The density of states near the Fermi level and substitution energy of point defects in crystals that contain nickel

The table below lists the density of states near the Fermi level and substitution energy of 13 point defects in crystals that contain nickel. All values were calculated with PBE in CP2K.

```
crystal    crystal structure                                                             defect  DOS within 0.4 eV of the Fermi level (states/eV per atom)  substitution energy (eV)
LaNi2SiSn               I4mm                                         As-doped, cell of 25 atoms                                                      0.702                     -0.34
NiSi                    Pnma                                         Al-doped, cell of 32 atoms                                                      0.289                     -0.13
LaNiBN                P4/nmm                                         Fe-doped, cell of 32 atoms                                                      0.371                      0.33
Ni2B                  I4/mcm                                         Cu-doped, cell of 24 atoms                                                      0.601                      0.63
NiSi2               fluorite                                         As-doped, cell of 24 atoms                                                      0.292                      0.71
AlNi                  P4/mmm  Fe-doped, −1% biaxial strain in the (001) plane, cell of 32 atoms                                                      0.477                      0.71
TiCoNiSi6               P3m1                                         Cu-doped, cell of 36 atoms                                                      0.346                      0.81
Al2NiRu               P4/mmm                                         Cu-doped, cell of 32 atoms                                                      0.369                      0.92
ScNi2            cubic Laves                                         Ta-doped, cell of 24 atoms                                                      0.870                      1.15
NiPt4Si5                P3m1                                         Au-doped, cell of 30 atoms                                                      0.349                      1.17
AlNiCuAg               F-43m                                         Pb-doped, cell of 32 atoms                                                      0.417                      2.06
CoNi3Si8               Pm-3m                                         Bi-doped, cell of 24 atoms                                                      0.279                      3.37
CoNi3Si4                  R3                                          C-doped, cell of 32 atoms                                                      0.364                      3.79
```

- At 0.870 states/eV per atom, the density of states near the Fermi level of Ta-doped ScNi2 is the highest in the table. At the other end stands Bi-doped CoNi3Si8, with 0.279 states/eV per atom.
- Within this set, knowing the density of states near the Fermi level of a crystal says little about its substitution energy.
- With a density of states near the Fermi level of 0.371 states/eV per atom, Fe-doped LaNiBN is close to C-doped CoNi3Si4 at 0.364 states/eV per atom. Its substitution energy of 0.33 eV, however, lies well apart from the 3.79 eV of C-doped CoNi3Si4.

The defects are taken as neutral. Any atom added or removed is exchanged with its pure element.